### Poisson's ratio and minimum direct gap across crystals of space group C2, computed values

Each of the 9 crystals of space group C2 in the table was calculated with PBE+D3(BJ) in VASP, and the columns give the Poisson's ratio and minimum direct gap that came out.

```json
[
  {"crystal": "Si3GeC2O4", "Poisson's ratio": 0.188, "minimum direct gap (eV)": 2.40},
  {"crystal": "TeSe11", "Poisson's ratio": 0.230, "minimum direct gap (eV)": 0.37},
  {"crystal": "SeS2", "Poisson's ratio": 0.242, "minimum direct gap (eV)": 1.61},
  {"crystal": "SeS", "Poisson's ratio": 0.246, "minimum direct gap (eV)": 1.32},
  {"crystal": "Hg3SeS2", "Poisson's ratio": 0.258, "minimum direct gap (eV)": 0.89},
  {"crystal": "AlGaCl6", "Poisson's ratio": 0.269, "minimum direct gap (eV)": 3.84},
  {"crystal": "BiSbBr6", "Poisson's ratio": 0.284, "minimum direct gap (eV)": 2.29},
  {"crystal": "TiCdCl6", "Poisson's ratio": 0.305, "minimum direct gap (eV)": 1.93},
  {"crystal": "CuAuO4F2", "Poisson's ratio": 0.314, "minimum direct gap (eV)": 0.83}
]
```

In this table the minimum direct gap and the Poisson's ratio show no clear relation to each other.